Below are 8 films with (100) faces. For each, the table gives work function and surface energy as calculated with PBEsol in VASP.

| crystal | crystal structure | film | work function (eV) | surface energy (J/m²) |
|---|---|---|---|---|
| TaWMo(100) | Fmm2 | 4.8 Å | 4.1 | 3.768 |
| TaW(100) | Cmmm | 8.0 Å | 4.1 | 3.692 |
| WMo5(100) | P2/m | 8.1 Å | 4.1 | 3.426 |
| NiPdSi2(100) | P2_1 | 9.0 Å | 5.0 | 1.115 |
| Ca4P2O(100) | I4/mmm | 6.7 Å | 3.2 | 1.054 |
| Ga5SbAs2P2(100) | Imm2 | 6.0 Å | 4.7 | 0.734 |
| Ca3Au(100) | Pnma | 11.7 Å | 2.9 | 0.683 |
| Sn(100) | I4_1/amd | 14.6 Å | 4.2 | 0.551 |

TaWMo(100) has the highest surface energy in the table, 3.768 J/m². Sn(100) has the lowest surface energy, 0.551 J/m². Sorting by surface energy does not put the work function in any clear order. The 3 crystals that contain tungsten have a mean surface energy of 3.629 J/m². The others have a mean surface energy of 0.827 J/m².